The following data cover 9 crystals of two elements. For each crystal they give the net spin moment per atom, density of states near the Fermi level and degree of spin polarisation near the Fermi level, calculated with r2SCAN in VASP 6.6.1. The crystal structures were relaxed beforehand with PBE.

```
crystal              net moment per atom (μB)  DOS within 0.2 eV of the Fermi level (states/eV per atom)  degree of spin polarisation (%)
SmCd (CsCl type)                         2.97                                                       3.69                             84.0
Fe5Co (P-3m1)                            2.53                                                       0.77                             65.7
GdCo5 (P6/mmm)                           2.50                                                       1.26                             75.5
Fe3Ni2 (I4/mmm)                          1.95                                                       0.66                             61.2
TiTe (rock salt)                         0.91                                                       1.82                             88.7
ScCo2 (cubic Laves)                      0.68                                                       0.93                             59.1
CoCu2 (CdI2 type)                        0.60                                                       0.56                             49.3
Mg7V (Fm-3m)                             0.39                                                       0.63                             20.1
CoSe2 (Pnnm)                             0.33                                                       0.28                             99.5
```

Of the crystals listed, SmCd has the largest net spin moment per atom, at 2.97 μB. The smallest net spin moment per atom belongs to CoSe2, at 0.33 μB. In most cases, a higher density of states near the Fermi level goes with a larger net spin moment per atom. One exception concerns TiTe and Fe5Co. Of the two, TiTe has the higher density of states near the Fermi level, at 1.82 states/eV per atom compared with 0.77 states/eV per atom. Its net spin moment per atom of 0.91 μB is nevertheless smaller than the 2.53 μB found for Fe5Co.